The table lists Debye temperature, Young's modulus, minimum optical phonon frequency and maximum zone-centre phonon frequency without LO shift for 10 crystals that contain barium, all computed with MACE-MPA-0 in MACE.

```
crystal              elastic Debye temperature (K)  Young's modulus (GPa)  min. optical phonon at Γ (cm⁻¹)  max. phonon at Γ, no LO shift (cm⁻¹)
Ba2TiRuO6 (C2/m)                               441                  164.6                           -250.6                                611.81
Ba2SrZr3O9 (P-3m1)                             515                  213.7                           -107.2                                762.05
Ba2SrZr3O9 (P4/mmm)                            519                  216.0                            -57.4                                775.39
BaSc2Si2O8 (P-3c1)                             369                   66.3                             35.2                               1063.06
Ba3SnO (Pm-3m)                                 216                   60.4                             44.7                                127.42
Ba2TaIrO6 (P4/mmm)                             396                  188.7                             65.0                                638.78
BaSrRu2O6 (P4/mmm)                             422                  157.9                             71.7                                594.16
BaSrGe2O6 (Fm-3m)                              598                  271.9                             95.3                                657.57
Ba2TaGaO6 (Fm-3m)                              446                  199.3                            124.4                                743.41
Ba2AlRuO6 (Fm-3m)                              486                  195.0                            126.3                                648.70
```

Here the maximum zone-centre phonon frequency without LO shift and the minimum optical phonon frequency look unrelated. The minimum optical phonon frequency ranges from -250.6 cm⁻¹ for Ba2TiRuO6 to 126.3 cm⁻¹ for Ba2AlRuO6. A negative frequency in this table stands for an imaginary one, so the structure is not stable in this form. These results say nothing about whether each crystal can be synthesised, and a few of them exist only on paper.